For this exercise, 11 crystals that contain vanadium were calculated with PBE in SIESTA 5.4.2, and the table gives their formation energy and volume per atom.

| crystal | structure | formation energy (eV/atom) | volume per atom (Å³) |
|---|---|---|---|
| VWN2 | P-6m2 | -0.9358 | 9.59 |
| TaNbVN3 | P3 | -1.3365 | 10.95 |
| TiTa2VO8 | P2/m | -2.7733 | 11.39 |
| Zr2HfVN4 | P4mm | -1.7459 | 11.52 |
| HfTiV2O8 | Cm | -2.8179 | 12.29 |
| V3NiSi4 | R3 | -0.4353 | 12.95 |
| VCo2MoP4 | P-6m2 | -0.6424 | 13.07 |
| RbVO2 | P4/mmm | -0.6790 | 15.20 |
| HfTaV4 | R-3m | -0.0280 | 15.84 |
| V4Au5 | I4/mmm | 0.0251 | 16.13 |
| Nb5VSn2 | P-4m2 | -0.1151 | 18.42 |

Of the crystals in the table, Nb5VSn2 has the largest volume per atom, 18.42 Å³, and VWN2 the smallest, 9.59 Å³. If we order the crystals by formation energy, the volume per atom mostly increases along the list as well. A case that runs against it is VWN2, whose formation energy of -0.9358 eV/atom exceeds the -2.8179 eV/atom of HfTiV2O8, while its volume per atom of 9.59 Å³ is smaller than the value for HfTiV2O8, 12.29 Å³. Comparing V3NiSi4 with RbVO2 gives a further exception. With a formation energy of -0.4353 eV/atom, V3NiSi4 lies above RbVO2 at -0.6790 eV/atom, so V3NiSi4 has the higher formation energy. Even so, its volume per atom of 12.95 Å³ is smaller than the 15.20 Å³ found for RbVO2. Splitting the table helps: the 3 crystals that contain nitrogen average 10.69 Å³ in volume per atom, while the others average 14.41 Å³.